## Surface energy, electron affinity, band gap and ionisation energy of films that contain silver: calculated values

The table below lists the surface energy, electron affinity, band gap and ionisation energy of 15 films that contain silver, as they were calculated with HSE06 in the unnamed code.

| crystal | crystal structure | film | surface energy (J/m²) | electron affinity (eV) | band gap (eV) | ionisation energy (eV) |
|---|---|---|---|---|---|---|
| GaAg2BS4(100) | I-4 | 13.7 Å | 0.665 | 4.13 | 2.2 | 6.32 |
| InCdAgSe3(010) | Cm | 6.4 Å | 0.322 | 4.05 | 2.0 | 6.01 |
| AlAgO2(10-10) | P6_3/mmc | 5.0 Å | 0.766 | 3.26 | 2.5 | 5.75 |
| Ag2GeTeS2(010) | Imm2 | 11.9 Å | 0.194 | 4.42 | 1.1 | 5.53 |
| BaAgP(11-20) | P6_3/mmc | 11.1 Å | 0.786 | 2.82 | 0.8 | 3.64 |
| SrAgBiSe3(010) | P2_1/m | 4.2 Å | 0.331 | 3.19 | 2.5 | 5.64 |
| Ag2SO3(001) | P2_1/c | 4.7 Å | 0.207 | 2.91 | 3.6 | 6.52 |
| InAg2BS4(100) | I-4 | 8.3 Å | 0.615 | 3.74 | 2.2 | 5.93 |
| Ag2SeO4(001) | Fddd | 12.5 Å | 0.284 | 4.87 | 2.6 | 7.45 |
| Ag3PSe4(100) | Pmn2_1 | 11.8 Å | 0.189 | 3.83 | 2.1 | 5.95 |
| In2CuAgTe2Se2(100) | C2 | 12.2 Å | 0.531 | 4.16 | 1.3 | 5.49 |
| BeAg2SnS4(100) | I-4 | 14.1 Å | 0.707 | 3.56 | 2.5 | 6.01 |
| Al2CuAgTe4(100) | I-42m | 12.1 Å | 0.732 | 4.26 | 1.4 | 5.64 |
| Ag2SiTe3(010) | Cmc2_1 | 7.6 Å | 0.159 | 3.82 | 1.9 | 5.67 |
| Mg2AlAgS4(100) | I-42m | 11.3 Å | 0.859 | 4.40 | 2.5 | 6.93 |

The values of the surface energy spanned the range between Ag2SiTe3(010), with 0.159 J/m², and Mg2AlAgS4(100), with 0.859 J/m². Across these crystals, the electron affinity did not follow the surface energy in any recognisable way. Crystals that contain aluminium, of which there were 3, had a mean surface energy of 0.786 J/m², compared with 0.416 J/m² for all others.